## Elastic constant C44, density and mean nearest-neighbour distance for a set of crystals of two elements

For 7 crystals of two elements, the table gives elastic constant C44, density and mean nearest-neighbour distance as calculated with revPBE+D3 in SIESTA. The formula alone fixes the mean atomic mass, so it is not a result of the calculations.

<table>
<tr><th>crystal</th><th>structure</th><th>C44 (GPa)</th><th>density (g/cm³)</th><th>mean nearest-neighbour distance (Å)</th><th>mean atomic mass (u)</th></tr>
<tr><td>MgCl2</td><td>R-3m</td><td>9</td><td>2.3</td><td>2.5373</td><td>31.74</td></tr>
<tr><td>CaCl2</td><td>fluorite</td><td>6</td><td>2.4</td><td>2.9249</td><td>36.99</td></tr>
<tr><td>MgBr2</td><td>R-3m</td><td>10</td><td>3.8</td><td>2.7039</td><td>61.37</td></tr>
<tr><td>Sb2S3</td><td>R-3m</td><td>27</td><td>4.6</td><td>2.7467</td><td>67.94</td></tr>
<tr><td>MgI2</td><td>R-3m</td><td>9</td><td>4.4</td><td>2.9502</td><td>92.70</td></tr>
<tr><td>InSe</td><td>P-6m2</td><td>15</td><td>5.3</td><td>2.6928</td><td>96.90</td></tr>
<tr><td>InTe</td><td>P-6m2</td><td>15</td><td>5.5</td><td>2.8332</td><td>121.21</td></tr>
</table>

The density mostly rises with the elastic constant C44: a higher elastic constant C44 tends to mean a higher density. Sb2S3 and InTe run against this: Sb2S3 has the higher elastic constant C44 (27 GPa against 15 GPa), yet its density is lower (4.6 g/cm³ against 5.5 g/cm³). The elastic constant C44 is highest for Sb2S3 and lowest for CaCl2, at 27 GPa and 6 GPa. For the 3 crystals that contain magnesium, the mean elastic constant C44 is 9 GPa. For the rest it is 16 GPa. In the series MgCl2 9 GPa, MgBr2 10 GPa, MgI2 9 GPa, one element moves down its group, but the elastic constant C44 does not change in one direction throughout.